Computed elastic constant C11, Grüneisen parameter and volume per atom for a set of crystals that contain boron

For 8 crystals that contain boron, the elastic constant C11, Grüneisen parameter and volume per atom were calculated with PBEsol, using VASP. The table collects the results. The mean atomic mass is not a calculated result. It follows directly from the formula.

```
crystal            C11 (GPa)  Grüneisen parameter at 300 K  volume per atom (Å³)  mean atomic mass (u)
LuBO3 (R-3c)           294.8                           0.4                  11.2                 46.76
LuNi2B2C (I4/mmm)      299.5                           1.4                  10.3                 54.33
Y3ScB8 (P6/mmm)        403.4                           1.2                  11.4                 33.18
GaBO3 (R-3c)           427.4                           1.2                   8.6                 25.71
YSc3B8 (P6/mmm)        472.1                           1.2                  10.4                 25.85
Hf3AlB8 (P6/mmm)       575.0                           1.5                   9.4                 54.08
HfTa3B8 (P6/mmm)       621.2                           1.8                   9.2                 67.32
BN (zinc blende)       792.7                           0.8                   5.9                 12.41
```

In general, the mean atomic mass is higher where the Grüneisen parameter is larger, though not in every case. The tendency does not hold for GaBO3 and LuBO3. The Grüneisen parameter of GaBO3 is larger (1.2 against 0.4), but its mean atomic mass is lower (25.71 u against 46.76 u). HfTa3B8 has the largest Grüneisen parameter in the table, 1.8, and LuBO3 has the smallest, at 0.4.